For 10 films with (110) faces, the ionisation energy and electron affinity were calculated with PBEsol using CP2K, and the results are collected in the following table. The crystal structures had been relaxed beforehand with r2SCAN.

| crystal | crystal structure | film | ionisation energy (eV) | electron affinity (eV) |
|---|---|---|---|---|
| CsKF2(110) | P4/mmm | 11.4 Å | 5.231 | 0.61 |
| HfSi2C3(110) | Cmc2_1 | 5.0 Å | 3.646 | 2.68 |
| TiNiGe(110) | half-Heusler | 7.9 Å | 4.155 | 4.10 |
| TaC(110) | zinc blende | 6.8 Å | 4.300 | 4.17 |
| AlAs(110) | zinc blende | 8.0 Å | 5.368 | 4.28 |
| TlPbI3(110) | Cmcm | 4.4 Å | 6.136 | 4.43 |
| HfMoN2O2(110) | C2/m | 3.7 Å | 6.136 | 4.56 |
| Zn2CdO3(110) | I4/mmm | 9.0 Å | 5.011 | 4.82 |
| TaCrO4(110) | I4_1md | 9.3 Å | 6.128 | 5.26 |
| TiSnS4(110) | Imma | 10.0 Å | 6.365 | 5.53 |

On the whole, a higher ionisation energy goes with a larger electron affinity in this table. For CsKF2(110) and TiNiGe(110) the tendency does not hold. With 5.231 eV, the ionisation energy of CsKF2(110) is higher than the 4.155 eV of TiNiGe(110), yet its electron affinity, 0.61 eV, is smaller than 4.10 eV. With 6.365 eV, TiSnS4(110) shows the highest ionisation energy of the set, whereas HfSi2C3(110), at 3.646 eV, shows the lowest ionisation energy.